## Calculated volume per atom and density: crystals of space group P4/mmm

Below are volume per atom and density for 10 crystals of space group P4/mmm. The values were computed with LDA, using the unnamed code. Mean atomic masses are taken from the formulas, not from the calculations.

```
crystal,volume per atom (Å³),density (g/cm³),mean atomic mass (u)
HgPt,16.74,19.62,197.84
ZnPt,13.59,15.91,130.23
CdPt,16.17,15.79,153.75
VPt,13.47,15.16,123.01
FeNi,10.34,9.20,57.27
CaPb,27.29,7.52,123.64
CuO,11.19,5.90,39.77
Ba2ScCuO4,16.09,5.77,55.89
FeSi2,11.85,5.23,37.34
CaMg,28.72,1.86,32.19
```

- Volume per atom: maximum 28.72 Å³ (CaMg), minimum 10.34 Å³ (FeNi).
- The data show no clear dependence of volume per atom on mean atomic mass.
- With only one element changing down its group, the volume per atom grows at each step (ZnPt 13.59 Å³, CdPt 16.17 Å³, HgPt 16.74 Å³).
- Similar mean atomic mass, different volume per atom: VPt (123.01 u, 13.47 Å³) and CaPb (123.64 u, 27.29 Å³).